**Computed elastic constant C11, Young's modulus, band gap and formation energy across crystals of three elements**

We report the elastic constant C11, Young's modulus, band gap and formation energy of 8 crystals of three elements, calculated at the revPBE level with the unnamed plane-wave code.

| crystal | structure | C11 (GPa) | Young's modulus (GPa) | band gap (eV) | formation energy (eV/atom) |
|---|---|---|---|---|---|
| BaBe3O4 | P-62c | 254 | 183.40 | 4.472 | −2.568 |
| AlRuO3 | cubic perovskite | 283 | 217.31 | 0.000 | −0.914 |
| AlSbO3 | cubic perovskite | 299 | 268.49 | 1.159 | −1.640 |
| AlBiO3 | cubic perovskite | 292 | 272.89 | 1.500 | −1.801 |
| ScAlO3 | cubic perovskite | 364 | 307.00 | 1.444 | −2.646 |
| CrMoC2 | P4/mmm | 503 | 395.41 | 0.000 | 0.097 |
| NbCrC2 | P4/mmm | 487 | 404.99 | 0.000 | −0.177 |
| TaCrC2 | P4/mmm | 520 | 439.96 | 0.000 | −0.239 |

In this set, the elastic constant C11 spans 254 GPa (BaBe3O4) to 520 GPa (TaCrC2). The Young's modulus and the elastic constant C11 broadly rise together: where the Young's modulus is higher, the elastic constant C11 is mostly higher. AlBiO3 and AlSbO3 go against this trend: AlBiO3 has the higher Young's modulus of the two (272.89 GPa against 268.49 GPa), yet its elastic constant C11 is lower (292 GPa against 299 GPa). For the 5 crystals that contain oxygen, the elastic constant C11 averages 298 GPa. The other crystals average 503 GPa.